The table below lists the gap between filled and empty levels and maximum atomic spin moment of 9 point defects in crystals that contain oxygen, calculated with GAM in VASP 6.6.1. Geometries were taken from a previous relaxation with r2SCAN.

```
crystal     crystal structure                            defect  gap between filled and empty levels (eV)  max. spin moment of an atom (μB)
MnNiHO3                Cmc2_1      Mn vacancy, cell of 23 atoms                                       0.1                              3.04
Bi2SeO2                I4/mmm                          6.25% Ru                                       0.1                              3.44
YTaO4                    P2/c        Ru-doped, cell of 24 atoms                                       0.9                              1.99
TiVO3                     R3c      Ti vacancy, cell of 39 atoms                                       0.0                              2.11
Ta2NiO6              P4_2/mnm        Al-doped, cell of 36 atoms                                       0.0                              1.40
Ga4CdO7                  C2/c        Ni-doped, cell of 24 atoms                                       0.6                              1.80
WSnO5                      C2        Al-doped, cell of 28 atoms                                       0.1                              0.65
Sc3Al3WO12                 R3  O interstitial, cell of 39 atoms                                       0.0                              0.75
Ta2VO6               P4_2/mnm        Nb-doped, cell of 36 atoms                                       0.0                              2.47
```

In this set of crystals, gap between filled and empty levels and maximum atomic spin moment do not appear to be related in any clear way. In terms of maximum atomic spin moment, Bi2SeO2 with 6.25% Ru comes out on top with 3.44 μB, and Al-doped WSnO5 at the bottom with 0.65 μB.